## Crystals of three elements: elastic constant C12, band gap, elastic constant C11 and shear modulus

This table presents the elastic constant C12, band gap, elastic constant C11 and shear modulus of 12 crystals of three elements. The values were computed with SCAN using VASP 6.6.1.

| crystal | structure | C12 (GPa) | band gap (eV) | C11 (GPa) | shear modulus (GPa) |
|---|---|---|---|---|---|
| CsPbCl3 | cubic perovskite | 8.8 | 2.30 | 63 | 11.1 |
| CsCaCl3 | cubic perovskite | 11.8 | 6.18 | 64 | 16.7 |
| Ba3SeS2 | P-6m2 | 31.6 | 2.46 | 67 | 22.2 |
| CsCuCl3 | cubic perovskite | 30.6 | 0.00 | 67 | 23.9 |
| Al4Sb3As | I-42m | 44.3 | 1.30 | 93 | 35.0 |
| YRuBi | half-Heusler | 65.3 | 0.00 | 170 | 37.3 |
| Al3SbAs2 | P3m1 | 40.1 | 0.98 | 127 | 39.8 |
| ZrPtGe | half-Heusler | 126.9 | 1.51 | 259 | 79.2 |
| YAlO3 | R32 | 157.3 | 4.82 | 344 | 84.2 |
| MgTiO3 | cubic perovskite | 113.8 | 2.34 | 386 | 99.9 |
| GaB3P4 | P-43m | 64.0 | 0.71 | 253 | 120.1 |
| YAlN2 | P4/mmm | 59.0 | 0.85 | 381 | 141.3 |

Of all the entries, MgTiO3 shows the highest elastic constant C11 (386 GPa) and CsPbCl3 the lowest (63 GPa). As a rule, those crystals whose elastic constant C11 is higher also have a shear modulus that is higher. Not every crystal fits. YAlO3 has a higher elastic constant C11 than GaB3P4 (344 GPa against 253 GPa), but a lower shear modulus (84.2 GPa against 120.1 GPa). Splitting the table into the 3 crystals that contain chlorine and the remainder gives mean elastic constants C11 of 65 GPa and 231 GPa, respectively.